# Poisson's ratio, transverse speed of sound and maximum zone-centre phonon frequency without LO shift of crystals that contain lithium

Listed below are 18 crystals that contain lithium together with their Poisson's ratio, transverse speed of sound and maximum zone-centre phonon frequency without LO shift. These values were obtained from calculations with MACE-MPA-0+D3(BJ) performed in MACE 0.3.16.

```
crystal	structure	Poisson's ratio	transverse speed of sound (km/s)	max. phonon at Γ, no LO shift (cm⁻¹)
CsLiNb2O6	R3	0.3127	2.3	766.65
LiCuAg6O4	C2	0.3972	1.6	533.95
Li2TiTeO6	R3	0.2208	4.5	783.81
Li2GeS3	Cmc2_1	0.3251	2.5	417.78
LiScNbAlO6	Pm	0.2877	3.7	875.80
LiSbSe2	Cm	0.2932	1.9	201.33
LiCu7O4	P2/m	0.4608	1.3	829.33
LiAgCl2	P4/mmm	0.3586	1.8	212.87
LiLaSn2O6	Fm-3m	0.2765	3.7	847.44
LiMg2AlSe4	I-42m	0.3245	2.3	360.55
LiInO2	R-3m	0.2864	3.0	489.47
Li8SnO6	P6_3cm	0.2694	3.9	655.53
Li2HfTeO6	R3	0.2128	3.8	779.96
LiInS2	R-3m	0.2367	3.1	306.13
SrLi4N2	I4_1/amd	0.3058	3.2	765.04
Li2HgSiTe4	I-42m	0.3585	1.3	364.31
Li2NbBiO6	R-3	0.2689	3.4	730.28
Li3NbTe3Se	R3m	0.3058	1.3	416.75
```

The highest Poisson's ratio in the table was found for LiCu7O4 (0.4608), the lowest for Li2HfTeO6 (0.2128). In most cases, a higher Poisson's ratio was accompanied by a lower transverse speed of sound. An exception to this tendency was Li2GeS3: its Poisson's ratio was higher than that of Li3NbTe3Se (0.3251 against 0.3058), yet its transverse speed of sound was higher (2.5 km/s against 1.3 km/s). The crystals LiScNbAlO6 and LiSbSe2 had nearly the same Poisson's ratio (0.2877 and 0.2932) but clearly different values of transverse speed of sound (3.7 km/s and 1.9 km/s).